Table of c-axis Drude plasma energy, lattice parameter a, formation energy and c-axis product of resistivity and mean free path for crystals of space group P4mm

The table lists the c-axis Drude plasma energy, lattice parameter a, formation energy and c-axis product of resistivity and mean free path of 11 crystals of space group P4mm, calculated with PBEsol in VASP 6.6.1.

```
crystal    c-axis Drude plasma energy (eV)  a (Å)  formation energy (eV/atom)  c-axis product of resistivity and mean free path (×10⁻¹⁶ Ω m²)
TiCoCuPt                             1.506  3.097                     −0.2761                                                           67.77
TiCoNiCu                             2.070  3.033                     −0.1396                                                           34.76
HfWMo2N2                             2.622  3.086                     −0.7725                                                           28.45
HfTaV2Ge2                            2.858  3.605                     −0.5564                                                           23.57
ZrTaV2Ge2                            2.868  3.619                     −0.5778                                                           23.12
NbRu2Mo                              3.094  3.158                      0.0730                                                           19.40
TiTaV2Ge2                            2.993  3.551                     −0.5347                                                           19.31
TaAl3Rh2                             2.956  2.988                     −0.6679                                                           19.05
AlNiRuMo                             3.599  2.805                     −0.3082                                                           17.10
TiCoIr2                              3.134  3.152                     −0.2125                                                           14.38
HfV2WN2                              4.149  3.073                     −0.8729                                                           13.47
```

Crystals with a larger c-axis product of resistivity and mean free path mostly have a lower c-axis Drude plasma energy. NbRu2Mo and TaAl3Rh2 run counter to this tendency. The c-axis product of resistivity and mean free path of NbRu2Mo (19.40 ×10⁻¹⁶ Ω m²) exceeds that of TaAl3Rh2 (19.05 ×10⁻¹⁶ Ω m²), whereas the c-axis Drude plasma energy of NbRu2Mo (3.094 eV) is higher than that of TaAl3Rh2 (2.956 eV). Down the group, the c-axis product of resistivity and mean free path rises without a break: TiTaV2Ge2 19.31 ×10⁻¹⁶ Ω m², ZrTaV2Ge2 23.12 ×10⁻¹⁶ Ω m², HfTaV2Ge2 23.57 ×10⁻¹⁶ Ω m². The mean c-axis product of resistivity and mean free path is 38.97 ×10⁻¹⁶ Ω m² among the 3 crystals that contain cobalt and 20.43 ×10⁻¹⁶ Ω m² among the rest.